For this exercise I calculated the cohesive energy and band gap of 6 crystals of three elements with PBE+D3(BJ), running the unnamed code, and collected the results in the table below. I did not calculate the mean atomic mass. It comes directly from the chemical formula.

| crystal | structure | cohesive energy (eV/atom) | mean atomic mass (u) | band gap (eV) |
|---|---|---|---|---|
| Ge2Sb2Te5 | Cm | 3.2 | 114.09 | 0.03 |
| GeSb2Te4 | R-3m | 3.1 | 118.08 | 0.10 |
| ZnSnN2 | Pna2_1 | 3.9 | 53.03 | 0.17 |
| LiInTe2 | chalcopyrite | 3.1 | 94.24 | 1.53 |
| MgO2H2 | P-3m1 | 4.3 | 11.66 | 4.51 |
| HfSiO4 | I4_1/amd | 7.2 | 45.10 | 5.40 |

As a rule, where the band gap is larger, the mean atomic mass is lower. Not every pair fits. The mean atomic mass of GeSb2Te4 is higher than that of Ge2Sb2Te5 (118.08 u against 114.09 u), although the band gap of GeSb2Te4 is larger (0.10 eV against 0.03 eV). A mean band gap of 0.55 eV holds for the 3 crystals that contain tellurium, and one of 3.36 eV for all others.